### Electron–phonon coupling constant, volume per atom and c-axis product of resistivity and mean free path in crystals of space group R-3m

For 19 crystals of space group R-3m, the electron–phonon coupling constant, volume per atom and c-axis product of resistivity and mean free path given below were calculated with r2SCAN, using the unnamed plane-wave code.

```
crystal   electron–phonon coupling λ  volume per atom (Å³)  c-axis product of resistivity and mean free path (×10⁻¹⁶ Ω m²)
TiAlC2                         0.514                   9.9                                                          12.933
CoPtO2                         0.067                  10.2                                                       35155.200
HfTiN2                         0.819                  10.6                                                           8.596
TiNbC2                         0.585                  10.7                                                           9.635
HfTaC2                         0.587                  11.7                                                           9.884
ZrHfN2                         0.884                  11.8                                                           8.965
Ti2AlN                         0.313                  13.2                                                          14.842
AlCu                           0.308                  13.3                                                          10.597
Ru                             0.630                  13.5                                                           8.761
Ti2GaC                         0.232                  13.6                                                          40.184
IrRu                           0.547                  13.9                                                           4.289
Pd                             0.515                  15.0                                                           8.054
Hf2Al3Ni                       0.341                  16.1                                                          10.916
AlAg                           0.388                  16.4                                                          12.490
Hf2Al3Ir                       0.371                  16.6                                                          12.901
Hf2Al3Rh                       0.370                  16.6                                                          10.335
Zr2C                           0.363                  17.3                                                          26.392
Au                             0.253                  17.6                                                           9.132
Hf2InC                         0.193                  17.6                                                          70.230
```

In general, the electron–phonon coupling constant is smaller where the c-axis product of resistivity and mean free path is larger. Although TiAlC2 has a larger c-axis product of resistivity and mean free path than Au (12.933 ×10⁻¹⁶ Ω m² and 9.132 ×10⁻¹⁶ Ω m²), its electron–phonon coupling constant of 0.514 is larger than the 0.253 of Au. The c-axis product of resistivity and mean free path ranges from 4.289 ×10⁻¹⁶ Ω m² for IrRu to 35155.200 ×10⁻¹⁶ Ω m² for CoPtO2.